**Calculated density and lattice parameter a for crystals with the cubic Laves structure**

For 15 crystals with the cubic Laves structure, the table reports the density and lattice parameter a, computed at the r2SCAN+rVV10 level in VASP 6.6.1. The mean atomic mass is determined by the formula and is therefore independent of the method used.

| crystal | density (g/cm³) | mean atomic mass (u) | a (Å) |
|---|---|---|---|
| ScNi2 | 6.756 | 54.1 | 6.834 |
| KBi2 | 7.105 | 152.4 | 9.490 |
| NaBi2 | 7.188 | 147.0 | 9.341 |
| ZrCr2 | 7.312 | 65.1 | 7.078 |
| CaPd2 | 7.508 | 84.3 | 7.649 |
| RbBi2 | 7.594 | 167.8 | 9.585 |
| CaRh2 | 7.787 | 82.0 | 7.486 |
| CsBi2 | 7.976 | 183.6 | 9.717 |
| SrPd2 | 8.310 | 100.2 | 7.831 |
| ZrMo2 | 8.619 | 94.4 | 7.585 |
| ZrCo2 | 8.752 | 69.7 | 6.821 |
| BaPd2 | 9.186 | 116.7 | 7.971 |
| EuPd2 | 10.528 | 121.6 | 7.721 |
| CaPt2 | 12.828 | 143.4 | 7.638 |
| CaIr2 | 13.244 | 141.5 | 7.523 |

In this table, the mean atomic mass and the density show no clear relation. For CaPd2 7.508 g/cm³, SrPd2 8.310 g/cm³, BaPd2 9.186 g/cm³, where one element descends its group, every step brings an increase in the density.

Averaged over the 4 crystals that contain calcium, the density is 10.342 g/cm³, while the remaining crystals average 8.121 g/cm³. Of the crystals listed, CaIr2 has the highest density (13.244 g/cm³) and ScNi2 the lowest (6.756 g/cm³).